## Values of band gaps obtained for crystals that contain nitrogen

Calculations with TASK in VASP gave the band gaps of 17 crystals that contain nitrogen, which are collected in the table below. The structures used here had previously been relaxed with HSE06. The column of mean atomic mass followed from the formula alone and was not part of the calculated results.

| crystal | mean atomic mass (u) | band gap (eV) |
|---|---|---|
| SiN2 (Pa-3) | 19 | 6.4 |
| Si3N4 (P6_3/m) | 20 | 6.0 |
| MgAlNO (Pmc2_1) | 20 | 4.7 |
| Si5SnN8 (Pm) | 27 | 4.4 |
| Si3Ge3N8 (C2) | 30 | 4.4 |
| Ge3N4 (P6_3/m) | 39 | 3.5 |
| ZnAlNO (Pmc2_1) | 31 | 3.3 |
| Si3Sn3N8 (Pm) | 39 | 2.8 |
| InAlN2 (Pna2_1) | 42 | 2.7 |
| SrNbNO2 (P4mm) | 45 | 2.6 |
| Si3Sn3N8 (C2) | 39 | 2.5 |
| CdGeN2 (Pna2_1) | 53 | 2.1 |
| ScAlIn2N4 (Cmmm) | 45 | 2.1 |
| AlCdNO (Pmc2_1) | 42 | 1.9 |
| YAlIn2N4 (Cmmm) | 50 | 1.4 |
| Ga3SbN2 (Cmc2_1) | 60 | 1.3 |
| Ba3ZnN2O (P4/mmm) | 74 | 1.3 |

- Crystals with a higher mean atomic mass tended to have a smaller band gap.
- Compared with Si3Sn3N8 (C2), InAlN2 had a higher mean atomic mass, 42 u against 39 u, and yet a larger band gap, 2.7 eV against 2.5 eV, contrary to the tendency.
- Averaged over the 6 crystals that contain silicon, the band gap was 4.4 eV, and over the remaining ones 2.4 eV.